Take 10 crystals of two elements. Their effective electron mass, effective hole mass and minimum direct gap were worked out with GLLB-SC in GPAW, and that is what the table shows. All crystal structures had been relaxed with PBEsol before these calculations were run.

| crystal | electron mass (mₑ) | hole mass (mₑ) | minimum direct gap (eV) |
|---|---|---|---|
| NaN3 (C2/m) | 1.375 | 2.01 | 6.739 |
| HfO2 (I4_1/amd) | 0.742 | 1.14 | 7.840 |
| Rb2S3 (Cmc2_1) | 0.674 | 3.56 | 2.878 |
| SrH2 (Pnma) | 0.646 | 2.73 | 6.887 |
| CaO (rock salt) | 0.628 | 0.81 | 7.596 |
| Al2O3 (R3m) | 0.417 | 0.89 | 7.322 |
| BP (wurtzite) | 0.348 | 0.37 | 3.326 |
| BP (zinc blende) | 0.312 | 0.28 | 4.106 |
| ZnSe (wurtzite) | 0.126 | 0.30 | 2.413 |
| InP (wurtzite) | 0.089 | 0.23 | 1.571 |

There is a tendency here: where the effective electron mass is larger, the effective hole mass is usually larger too. The tendency does not hold for every pair. NaN3 has the larger effective electron mass (1.375 mₑ against 0.674 mₑ for Rb2S3), yet its effective hole mass of 2.01 mₑ is smaller than that of Rb2S3, at 3.56 mₑ. Comparing HfO2 with SrH2 gives another case that breaks the pattern, since HfO2 has the larger effective electron mass, 0.742 mₑ compared with 0.646 mₑ, and yet its effective hole mass of 1.14 mₑ is smaller than the 2.73 mₑ of SrH2. NaN3 comes out with the largest effective electron mass in the table, 1.375 mₑ, while InP has the smallest, 0.089 mₑ. The 3 crystals that contain phosphorus have a mean effective electron mass of 0.250 mₑ, while the others average 0.658 mₑ.